## Minimum direct gaps of crystals that contain silicon

For 15 crystals that contain silicon I calculated the minimum direct gaps with LDA, using GPAW, and collected the results below. The geometries used here were relaxed with PBE first. The mean atomic mass is simply taken from each formula and isn't part of the calculated results.

| crystal | structure | minimum direct gap (eV) | mean atomic mass (u) |
|---|---|---|---|
| SiC | wurtzite | 3.92 | 20 |
| MgSiN2 | P3m1 | 1.41 | 20 |
| TiSi3O8 | P-4 | 4.22 | 22 |
| ZrSi3O8 | C222 | 4.47 | 25 |
| NbAlSi2O8 | I-4m2 | 3.40 | 25 |
| Si4GeSnO12 | C2 | 3.55 | 28 |
| Mg2SiSnO6 | R3 | 3.40 | 29 |
| ZrSiGeO6 | P2 | 4.35 | 32 |
| Zn4Si2GeSnN8 | P1 | 1.97 | 39 |
| SiGeSnN4 | Pm | 1.51 | 39 |
| ZnIn2SiO6 | R-3 | 1.53 | 42 |
| ZrSiGeS6 | P2 | 1.27 | 43 |
| SiGe | Amm2 | 0.45 | 50 |
| Si3Ge5 | P3m1 | 0.27 | 56 |
| Sr6SiGeO2 | Imm2 | 0.16 | 66 |

The largest minimum direct gap belongs to ZrSi3O8 (4.47 eV), the smallest to Sr6SiGeO2 (0.16 eV). On the whole, mean atomic mass goes down as minimum direct gap goes up: where the minimum direct gap is larger, the mean atomic mass tends to be lower.

This does not hold for ZrSiGeO6 and MgSiN2, though: the minimum direct gap of ZrSiGeO6 is larger (4.35 eV compared with 1.41 eV), yet its mean atomic mass is higher than that of MgSiN2 (32 u compared with 20 u). 8 of the crystals contain oxygen. Their minimum direct gap averages 3.13 eV, while the others come to 1.54 eV.